For 10 crystals that contain platinum, the formation energy, density of states near the Fermi level and maximum atomic spin moment were calculated with PBE using Quantum ESPRESSO, and the results are collected in the following table.

| crystal | structure | formation energy (eV/atom) | DOS within 0.2 eV of the Fermi level (states/eV per atom) | max. spin moment of an atom (μB) |
|---|---|---|---|---|
| MnFeNi3Pt3 | P-4m2 | −0.25 | 0.627 | 3.63 |
| Fe4Pt | I4/mmm | −0.08 | 0.876 | 2.88 |
| MnCoNi3Pt3 | P-4m2 | −0.17 | 1.017 | 3.64 |
| FeCoPt | Imm2 | −0.10 | 1.113 | 2.87 |
| VPt3 | Cu3Au type | −0.45 | 1.132 | 1.44 |
| MnNi3Pt3Ru | P4mm | −0.05 | 1.202 | 3.54 |
| Fe2Ni3Pt2 | I4/mmm | −0.07 | 1.264 | 2.87 |
| Ni2CuPt | P-6m2 | 0.05 | 1.454 | 0.63 |
| Ni2PdPt | R3m | 0.02 | 1.530 | 0.85 |
| Ni2PdPt | R-3m | 0.00 | 1.559 | 0.85 |

A tendency can be seen for the density of states near the Fermi level to be higher in crystals whose formation energy is higher. Against this trend, Fe4Pt has a higher formation energy than VPt3 (−0.08 eV/atom and −0.45 eV/atom), but a density of states near the Fermi level that is lower, 0.876 states/eV per atom as opposed to 1.132 states/eV per atom.

At one end of the range lies Ni2CuPt, with a formation energy of 0.05 eV/atom. At the other lies VPt3, with −0.45 eV/atom. Averaged over the 7 crystals that contain nickel, the formation energy is −0.07 eV/atom. For the remaining crystals the mean is −0.21 eV/atom.